Crystals that contain iron: maximum zone-centre phonon frequency without LO shift, volume per atom and minimum optical phonon frequency

For 16 crystals that contain iron, the maximum zone-centre phonon frequency without LO shift, volume per atom and minimum optical phonon frequency were calculated with r2SCAN using the unnamed plane-wave code, and the results are given below.

| crystal | structure | max. phonon at Γ, no LO shift (cm⁻¹) | volume per atom (Å³) | min. optical phonon at Γ (cm⁻¹) |
|---|---|---|---|---|
| Fe2CoSi | F-43m | 344 | 10.8 | 273 |
| FeNi3 | Cu3Au type | 292 | 10.8 | 215 |
| VFeBi | half-Heusler | 252 | 17.0 | 194 |
| CaFe2P2 | I4/mmm | 425 | 14.3 | 190 |
| FeRuS4 | P2/m | 463 | 14.5 | 184 |
| Fe2RuSn | F-43m | 234 | 14.3 | 184 |
| FeCo2 | I4/mmm | 268 | 11.1 | 162 |
| Fe2CoPb | F-43m | 216 | 14.2 | 153 |
| FeNiPd2 | P4/mmm | 235 | 13.3 | 132 |
| FeCoPt2 | P4/mmm | 230 | 13.6 | 89 |
| FeSn | P6/mmm | 265 | 18.4 | 84 |
| BiFeO3 | R3c | 630 | 12.5 | 81 |
| Fe6Ge2C | P-62m | 437 | 11.1 | 75 |
| Fe7RhRe4Si4 | P-43m | 337 | 12.2 | 54 |
| FeS | NiAs type | 359 | 12.2 | 36 |
| Mn2FeP6C6 | P-31m | 1414 | 16.7 | -588 |

For these crystals, knowing the volume per atom says little about the maximum zone-centre phonon frequency without LO shift. VFeBi and Mn2FeP6C6 have nearly the same volume per atom (17.0 Å³ and 16.7 Å³) but clearly different maximum zone-centre phonon frequencies without LO shift (252 cm⁻¹ and 1414 cm⁻¹). Imaginary phonon frequencies are given as negative values in the table. Their presence indicates that this form of the structure is not stable.